For this exercise, the effective electron mass, mean nearest-neighbour distance and effective hole mass of 8 crystals of space group P3m1 that contain nitrogen were calculated with PBE, using VASP 6.6.1, and collected in the table below.

| crystal | electron mass (mₑ) | mean nearest-neighbour distance (Å) | hole mass (mₑ) |
|---|---|---|---|
| Al4InBN6 | 0.4 | 1.8390 | 0.76 |
| ScAlB2N4 | 1.2 | 1.6763 | 0.81 |
| Al3Ga5N8 | 0.2 | 1.9277 | 0.67 |
| Al3GaIn2N6 | 0.2 | 1.9516 | 0.67 |
| YAl5N6 | 0.4 | 1.9305 | 0.93 |
| Al2GaInN4 | 0.2 | 1.9464 | 0.64 |
| Sc2GaInN4 | 0.2 | 2.0673 | 0.62 |
| Al7GaN8 | 0.3 | 1.9086 | 0.80 |

In this set, the mean nearest-neighbour distance ranged from 1.6763 Å for ScAlB2N4 to 2.0673 Å for Sc2GaInN4. The table showed a tendency for the mean nearest-neighbour distance to be smaller in crystals whose effective electron mass was larger. One exception was YAl5N6. Its effective electron mass of 0.4 mₑ was larger than the 0.3 mₑ of Al7GaN8, but its mean nearest-neighbour distance of 1.9305 Å was larger than the 1.9086 Å of Al7GaN8.